For each of 9 films with (100) faces, the workflow calculated the electron affinity, ionisation energy and minimum direct gap with LDA, using CP2K. The results are collected in the following table. The structures used here were relaxed beforehand with PBE, a separate method from the one used for the properties.

\begin{tabular}{lrrrrr}
\hline
crystal & crystal structure & film & electron affinity (eV) & ionisation energy (eV) & minimum direct gap (eV) \\
\hline
TiO2(100) & P4\_2/mnm & 7.0 Å & 6.15 & 8.054 & 1.9 \\
Ga2O3(100) & C2/m & 12.1 Å & 5.67 & 7.479 & 1.8 \\
ScInO3(100) & C2/m & 5.8 Å & 4.47 & 6.939 & 2.7 \\
Al2AsP(100) & P-4m2 & 17.9 Å & 4.56 & 5.527 & 1.3 \\
Al2GaAs2N(100) & Imm2 & 5.7 Å & 4.69 & 5.285 & 0.7 \\
GaInAsP(100) & Pmn2\_1 & 8.3 Å & 4.13 & 5.272 & 1.1 \\
Si3GeC2(100) & Imm2 & 6.5 Å & 4.85 & 5.181 & 0.5 \\
Ga2In3As5(100) & I-4m2 & 8.5 Å & 4.22 & 4.938 & 0.7 \\
Si4Ge(100) & C2/m & 11.3 Å, H-capped & 3.66 & 4.799 & 1.2 \\
\hline
\end{tabular}

The largest minimum direct gap in this set belongs to ScInO3(100) (2.7 eV), and the smallest minimum direct gap belongs to Si3GeC2(100) (0.5 eV). As a broad tendency, the crystals with a larger minimum direct gap are also the ones with a higher ionisation energy, though not in every case. The tendency does not hold for Si4Ge(100) and Al2GaAs2N(100). Here the crystal with the larger minimum direct gap is Si4Ge(100) (1.2 eV against 0.7 eV), but the ionisation energy of Si4Ge(100) (4.799 eV) is lower than that of Al2GaAs2N(100) (5.285 eV). If the crystals that contain oxygen are taken separately, their 3 values of minimum direct gap average 2.1 eV, whereas the others average 0.9 eV.